This log entry collects the net spin moment per atom, work function and density of states near the Fermi level of 12 films with (110) faces, calculated at the r2SCAN level in VASP 6.6.1. Relaxation of the structures was done separately, with PBEsol, ahead of these runs.

```json
[
  {"crystal": "CoNiPt(110)", "crystal structure": "I4mm", "film": "3.7 Å", "net moment per atom (μB)": 1.1, "work function (eV)": 5.12, "DOS within 0.2 eV of the Fermi level (states/eV per atom)": 1.0},
  {"crystal": "FeNi2Pt(110)", "crystal structure": "Pmmm", "film": "6.3 Å", "net moment per atom (μB)": 1.2, "work function (eV)": 5.09, "DOS within 0.2 eV of the Fermi level (states/eV per atom)": 0.8},
  {"crystal": "Fe(110)", "crystal structure": "bcc", "film": "11.8 Å", "net moment per atom (μB)": 2.6, "work function (eV)": 5.02, "DOS within 0.2 eV of the Fermi level (states/eV per atom)": 0.8},
  {"crystal": "NiCu(110)", "crystal structure": "P4/mmm", "film": "3.5 Å", "net moment per atom (μB)": 0.3, "work function (eV)": 4.83, "DOS within 0.2 eV of the Fermi level (states/eV per atom)": 1.0},
  {"crystal": "AlCo2Cu2(110)", "crystal structure": "Imm2", "film": "6.2 Å", "net moment per atom (μB)": 0.7, "work function (eV)": 4.75, "DOS within 0.2 eV of the Fermi level (states/eV per atom)": 0.6},
  {"crystal": "MnAl2Cu(110)", "crystal structure": "P4/mmm", "film": "7.9 Å", "net moment per atom (μB)": 0.7, "work function (eV)": 4.68, "DOS within 0.2 eV of the Fermi level (states/eV per atom)": 0.4},
  {"crystal": "MnRh2Sn(110)", "crystal structure": "Heusler", "film": "8.8 Å", "net moment per atom (μB)": 1.2, "work function (eV)": 4.60, "DOS within 0.2 eV of the Fermi level (states/eV per atom)": 0.5},
  {"crystal": "FeNi(110)", "crystal structure": "P4/mmm", "film": "8.7 Å", "net moment per atom (μB)": 1.8, "work function (eV)": 4.57, "DOS within 0.2 eV of the Fermi level (states/eV per atom)": 0.7},
  {"crystal": "Co2Ni(110)", "crystal structure": "I4/mmm", "film": "8.6 Å", "net moment per atom (μB)": 1.5, "work function (eV)": 4.55, "DOS within 0.2 eV of the Fermi level (states/eV per atom)": 0.8},
  {"crystal": "MnNiSb(110)", "crystal structure": "half-Heusler", "film": "8.2 Å", "net moment per atom (μB)": 1.3, "work function (eV)": 4.47, "DOS within 0.2 eV of the Fermi level (states/eV per atom)": 0.4},
  {"crystal": "TiVSi4(110)", "crystal structure": "F222", "film": "6.0 Å", "net moment per atom (μB)": 0.2, "work function (eV)": 4.33, "DOS within 0.2 eV of the Fermi level (states/eV per atom)": 0.5},
  {"crystal": "TiCrN2(110)", "crystal structure": "P4/mmm", "film": "6.2 Å", "net moment per atom (μB)": 0.7, "work function (eV)": 3.36, "DOS within 0.2 eV of the Fermi level (states/eV per atom)": 0.2}
]
```

As a rule, though with exceptions, the work function is larger in crystals whose density of states near the Fermi level is higher. Compared with AlCo2Cu2(110), Co2Ni(110) has a higher density of states near the Fermi level, 0.8 states/eV per atom against 0.6 states/eV per atom, and nevertheless a smaller work function, 4.55 eV against 4.75 eV. Looking down the work function column, the values run from 3.36 eV for TiCrN2(110) to 5.12 eV for CoNiPt(110).